Table of change in volume per atom, substitution energy and distance to the site's neighbours for point defects in crystals that contain nitrogen

Each row is one of 11 point defects in crystals that contain nitrogen. The columns hold change in volume per atom, substitution energy and distance to the site's neighbours. The values come from PET-MAD-S 1.6 calculations run in UPET.

| crystal | crystal structure | defect | change in volume (%) | substitution energy (eV) | mean distance to neighbours (Å) |
|---|---|---|---|---|---|
| Ga2AsN | R3m | S-doped, cell of 28 atoms | 4.73 | -1.5 | 2.511 |
| HfTi3CN3 | P4/mmm | F-doped, cell of 32 atoms | 1.53 | -1.1 | 2.395 |
| HfTiNbN3 | Imm2 | P-doped, cell of 30 atoms | 3.66 | 3.1 | 2.392 |
| TaNbCN | R-3m | Bi-doped, cell of 32 atoms | 2.45 | 6.4 | 2.382 |
| WMo3N4 | P-6m2 | P-doped, cell of 32 atoms | 3.32 | 1.9 | 2.337 |
| ZrVN2 | P-3m1 | Nb-doped, −4.5% biaxial strain in the (0001) plane, cell of 36 atoms | -0.19 | -0.2 | 2.264 |
| ZrTi2N3 | I4/mmm | Nb-doped, cell of 30 atoms | 0.63 | 1.5 | 2.248 |
| ZrHfN2 | P-3m1 | V-doped, cell of 32 atoms | -1.46 | 1.8 | 2.227 |
| HfTiCN | R3m | Ta-doped, cell of 28 atoms | -0.87 | 1.1 | 2.225 |
| Sc5AlN6 | C2/m | Hf-doped, cell of 24 atoms | 0.53 | -0.1 | 2.198 |
| HfMoCN | P-6 | W-doped, cell of 36 atoms | 0.00 | 0.1 | 2.144 |

The change in volume per atom ranges from -1.46 % for V-doped ZrHfN2 to 4.73 % for S-doped Ga2AsN. Crystals with a larger distance to the site's neighbours mostly have a larger change in volume per atom as well. V-doped ZrHfN2 and W-doped HfMoCN are one exception to this. The distance to the site's neighbours of V-doped ZrHfN2 is larger (2.227 Å against 2.144 Å). Its change in volume per atom is smaller (-1.46 % against 0.00 %). For the 3 crystals that contain zirconium, the change in volume per atom averages -0.34 %. For all others it averages 1.92 %.

Defect energies use the pure elements as the reference for exchanged atoms. Every defect is neutral.